**Table of density and volume per atom for crystals that contain hydrogen**

This entry gives density and volume per atom for 10 crystals that contain hydrogen. The values come from PBE calculations in the unnamed code. The column for mean atomic mass is not computed. It is taken from the chemical formula.

| crystal | density (g/cm³) | volume per atom (Å³) | mean atomic mass (u) |
|---|---|---|---|
| Cs3H (I4/mmm) | 2.0 | 83.5 | 99.93 |
| Ca8H (I-4m2) | 1.6 | 37.6 | 35.74 |
| Na3BiH6 (Im-3m) | 1.6 | 28.6 | 28.40 |
| AlGeSbH2 (P-6m2) | 3.4 | 22.1 | 44.68 |
| Tl2SnH4 (P-6m2) | 6.3 | 19.9 | 75.93 |
| Ba3TaH9 (P-3m1) | 4.8 | 16.1 | 46.31 |
| CaGeH4 (I4_1/amd) | 2.8 | 11.5 | 19.46 |
| CoSbH4 (Cmmm) | 4.6 | 11.0 | 30.79 |
| V3H2 (P-3m1) | 5.8 | 8.9 | 30.97 |
| HfH6 (P4/m) | 5.4 | 8.1 | 26.36 |

The density mostly runs against the volume per atom. A larger volume per atom tends to mean a lower density. Compare Tl2SnH4 with CoSbH4. Tl2SnH4 has the larger volume per atom (19.9 Å³ against 11.0 Å³), but its density is higher (6.3 g/cm³ against 4.6 g/cm³). The mean atomic mass of Tl2SnH4 is 75.93 u, against 30.79 u for CoSbH4. This is why Tl2SnH4 is the denser of the two, despite its larger volume per atom. Volumes from PBE tend to be a little too large, so densities come out a little too low.